The table below gives the electron affinity, ionisation energy and band gap of 9 films with (110) faces, calculated with WC in SIESTA 5.4.2. Before these calculations, the structures had been relaxed with PBEsol, which is not the method used for the values here.

| crystal | crystal structure | film | electron affinity (eV) | ionisation energy (eV) | band gap (eV) |
|---|---|---|---|---|---|
| SiGeO4(110) | C222_1 | 5.0 Å | 4.315 | 8.5 | 4.18 |
| LaTaN2O(110) | Fmmm | 5.6 Å | 1.884 | 3.9 | 2.01 |
| In2PN(110) | Pmc2_1 | 6.6 Å | 4.097 | 5.2 | 1.07 |
| In2AsP(110) | – | 9 Å, P at the surface | 4.073 | 5.1 | 1.00 |
| MgSiAs2(110) | I-42d | 10.5 Å | 4.167 | 5.1 | 0.93 |
| HgSe(110) | zinc blende | 8.8 Å | 4.589 | 5.4 | 0.78 |
| In2SbAs(110) | – | 9 Å, Sb at the surface | 3.664 | 4.4 | 0.73 |
| Ge3Sn(110) | C2/m | 11.9 Å, H-capped | 3.859 | 4.3 | 0.47 |
| ZrPtGe(110) | half-Heusler | 10.8 Å | 3.529 | 3.7 | 0.16 |

The ionisation energy runs from 3.7 eV for ZrPtGe(110) up to 8.5 eV for SiGeO4(110). On the whole, ionisation energy and electron affinity move in the same direction here. Crystals with a higher ionisation energy mostly show a larger electron affinity. A counterexample is SiGeO4(110), which has a higher ionisation energy than HgSe(110) (8.5 eV against 5.4 eV) and still an electron affinity that is smaller (4.315 eV against 4.589 eV).